Exciton binding energy and refractive index at 589 nm with excitons computed for a set of crystals of two elements

This table collects calculated exciton binding energy and refractive index at 589 nm with excitons for 8 crystals of two elements, obtained with HSE06+BSE in VASP. All crystal structures had previously been relaxed using r2SCAN. The mean atomic mass follows from the chemical formula alone.

```
crystal	structure	binding energy of the lowest direct exciton (eV)	refractive index at 589 nm, with excitons	mean atomic mass (u)
BeO	zinc blende	0.6	1.82	12.51
CaO	rock salt	0.5	2.04	28.04
GeO2	P4_12_12	0.9	1.76	34.88
CaCl2	Pnnm	1.3	1.85	36.99
CaCl2	Pnma	0.7	1.92	36.99
CaCl2	fluorite	0.7	1.94	36.99
ZrO2	I4_1/amd	0.5	2.16	41.07
HfO2	I4_1/amd	0.6	2.07	70.16
```

The 3 crystals that contain chlorine have a mean exciton binding energy of 0.9 eV. The others have a mean exciton binding energy of 0.6 eV. Most crystals with a higher refractive index at 589 nm with excitons show a smaller exciton binding energy. CaCl2 (Pnma) and BeO are one exception to this tendency: CaCl2 (Pnma) has the higher refractive index at 589 nm with excitons (1.92 against 1.82), yet its exciton binding energy is larger (0.7 eV against 0.6 eV).